The volume per atom and electronic permittivity of 6 crystals of space group I-4 were computed with r2SCAN+D3(BJ)-ATM. The unnamed code was used for all runs, and the table shows the results.

| crystal | volume per atom (Å³) | electronic relative permittivity |
|---|---|---|
| YV2AlO8 | 10.5 | 5.083 |
| Al2GaInN4 | 11.7 | 5.169 |
| Ag2AsPN4 | 11.8 | 5.978 |
| Zn2SiGeP4 | 19.2 | 9.990 |
| Mg2SiGeP4 | 21.2 | 8.056 |
| AlGaSe5 | 24.5 | 8.996 |

Crystals with a higher electronic permittivity mostly have a larger volume per atom as well. Zn2SiGeP4 and Mg2SiGeP4 go against this. Zn2SiGeP4 has a higher electronic permittivity (9.990 against 8.056), yet its volume per atom is smaller (19.2 Å³ against 21.2 Å³).

Whether every crystal in this list can be made is not shown by these calculations. Some are known only on paper.